### On the density of states near the Fermi level, mean nearest-neighbour distance and work function of films that contain silicon

Each of the 6 films that contain silicon in the table has been treated with PBEsol in VASP, and the density of states near the Fermi level, mean nearest-neighbour distance and work function given there are the results of these calculations.

| crystal | crystal structure | film | DOS within 0.2 eV of the Fermi level (states/eV per atom) | mean nearest-neighbour distance (Å) | work function (eV) |
|---|---|---|---|---|---|
| NiRuSi(10-10) | P-62m | 5.8 Å | 1.100 | 2.39 | 5.090 |
| TiPdSi2(001) | P2_1/m | 13.7 Å | 0.561 | 2.42 | 4.940 |
| NiSi(010) | Pmmn | 6.6 Å | 0.358 | 2.30 | 4.873 |
| TaSiAs(100) | P4/nmm | 3.5 Å | 0.534 | 2.47 | 4.848 |
| NiPdSi2(010) | P2_1/m | 10.2 Å | 0.374 | 2.29 | 4.832 |
| NiSi2(111) | fluorite | 12.5 Å | 0.316 | 2.31 | 4.564 |

No crystal in the table exceeds NiRuSi(10-10) in work function (5.090 eV), and none falls below NiSi2(111) (4.564 eV). The table shows a general tendency for the density of states near the Fermi level to rise with the work function, even if individual crystals depart from it. A comparison of NiSi(010) with TaSiAs(100) runs the other way. With 4.873 eV against 4.848 eV, the work function of NiSi(010) is larger, while its density of states near the Fermi level, 0.358 states/eV per atom against 0.534 states/eV per atom, is lower.